Status of the ionisation energy, electron affinity and surface energy calculations for films with (11-20) faces that contain sulfur

In this round I calculated ionisation energy, electron affinity and surface energy for 12 films with (11-20) faces that contain sulfur using VASP with PBEsol, and I list the values here.

| crystal | crystal structure | film | ionisation energy (eV) | electron affinity (eV) | surface energy (J/m²) |
|---|---|---|---|---|---|
| GaCuSeS(11-20) | P3m1 | 5.8 Å | 5.245 | 4.5 | 0.3 |
| Mg2ZnS3(11-20) | P-3m1 | 7.3 Å | 5.299 | 3.7 | 0.8 |
| LiInS2(11-20) | R3m | 5.6 Å | 5.887 | 3.7 | 0.5 |
| KCrS2(11-20) | R-3m | 7.2 Å | 3.250 | 3.2 | 0.6 |
| MgCdS2(11-20) | R3m | 8.1 Å | 6.300 | 3.9 | 0.5 |
| Mg2SeS(11-20) | R-3m | 5.6 Å | 4.640 | 4.2 | 1.0 |
| PbS(11-20) | NiAs type | 8.1 Å | 4.454 | 3.6 | 0.3 |
| Zn4CdSeS4(11-20) | R3m | 7.8 Å | 5.950 | 3.9 | 0.4 |
| Be3CdSeS3(11-20) | R3m | 9.0 Å | 5.394 | 3.7 | 0.2 |
| Cd4HgSe4S(11-20) | R3m | 8.6 Å | 5.653 | 4.5 | 0.3 |
| Hg2TeS(11-20) | P3m1 | 4.4 Å | 5.361 | 3.8 | 0.1 |
| Zn4Se3S(11-20) | R3m | 3.9 Å | 5.855 | 3.3 | 0.3 |

Among these results, KCrS2(11-20) has the lowest ionisation energy (3.250 eV) and MgCdS2(11-20) the highest ionisation energy (6.300 eV). I see no clear relation between electron affinity and ionisation energy in this table. The mean ionisation energy differs between the two groups, at 5.824 eV for the 4 crystals that contain cadmium and 4.999 eV for all others.